## Calculated band gaps for crystals of three elements

For 14 crystals of three elements, the band gaps were calculated at the HSEsol level using VASP. The results are collected in the following table. The crystal structures were relaxed beforehand with PBE+D3(BJ). The mean atomic mass follows from the formula alone and is not computed.

\begin{tabular}{lrrr}
\hline
crystal & structure & band gap (eV) & mean atomic mass (u) \\
\hline
KH2N & P4\_2/ncm & 3.9 & 13.8 \\
VOF3 & Pnc2 & 3.5 & 24.8 \\
Sn4SeS7 & Pm & 1.5 & 64.9 \\
SnSeS & P1 & 1.4 & 76.6 \\
WMoS4 & Pmmn & 1.3 & 68.0 \\
Sn3Se4S2 & Cm & 1.2 & 81.8 \\
ZrSeS & P3m1 & 1.1 & 67.4 \\
WTeS & P6\_3mc & 0.9 & 114.5 \\
ZrSn3Se8 & P-3m1 & 0.8 & 89.9 \\
ZrHf3Se8 & P-3m1 & 0.8 & 104.9 \\
BiSbTe3 & Cm & 0.4 & 142.7 \\
BiSb3Te6 & Cm & 0.1 & 134.0 \\
Bi2SbS3 & P3m1 & 0.0 & 106.0 \\
HfSnTe4 & P-3m1 & 0.0 & 134.6 \\
\hline
\end{tabular}

A higher mean atomic mass mostly goes with a smaller band gap in this table. An exception: BiSbTe3 has a higher mean atomic mass than Bi2SbS3 (142.7 u and 106.0 u), but the band gap of BiSbTe3, 0.4 eV, is larger than that of Bi2SbS3, 0.0 eV.

The tendency fails for SnSeS and ZrSeS too. Although the mean atomic mass of SnSeS, 76.6 u, is higher than that of ZrSeS, 67.4 u, the band gap of SnSeS, 1.4 eV, is larger than that of ZrSeS, 1.1 eV. Averaged over the 3 crystals that contain antimony, the band gap is 0.2 eV, compared with 1.5 eV for the remaining crystals.